Crystals of three elements: density and volume per atom

Below are 17 crystals of three elements. For each one, the table gives density and volume per atom. The values come from PBE calculations in the unnamed plane-wave code.

| crystal | structure | density (g/cm³) | volume per atom (Å³) |
|---|---|---|---|
| Al2W2O | P4/mmm | 7.4 | 20 |
| EuCd2Sb2 | P-3m1 | 6.8 | 30 |
| Si2Bi2Te | I4/mmm | 6.7 | 30 |
| Sn3PbS4 | Pm-3m | 5.6 | 26 |
| Be3Pd2S | R-3m | 5.4 | 14 |
| Ti3NO2 | P-62m | 5.4 | 10 |
| K3RuW | R3 | 5.3 | 25 |
| ScIn2Se2 | R-3m | 5.2 | 28 |
| AlGa5As6 | P31m | 4.8 | 24 |
| Be3Te2Se | I-4m2 | 4.8 | 21 |
| Y2AlN3 | Cmc2_1 | 4.6 | 15 |
| Al3B2Sb | P3m1 | 4.2 | 15 |
| GeSBr | P4/nmm | 4.2 | 24 |
| KZnF3 | cubic perovskite | 3.8 | 14 |
| Ge2SnP2 | I4/mmm | 3.6 | 30 |
| Sn2H3Br | P3m1 | 2.8 | 32 |
| K3LuN2 | I4/mmm | 2.1 | 42 |

- The volume per atom ranges from 10 Å³ for Ti3NO2 to 42 Å³ for K3LuN2.
- Knowing the volume per atom of a crystal here does not help to guess its density.
- Mean atomic mass divided by volume per atom gives the density. If the mass is in u and the volume in Å³, the factor 1.6605 converts the result to g/cm³.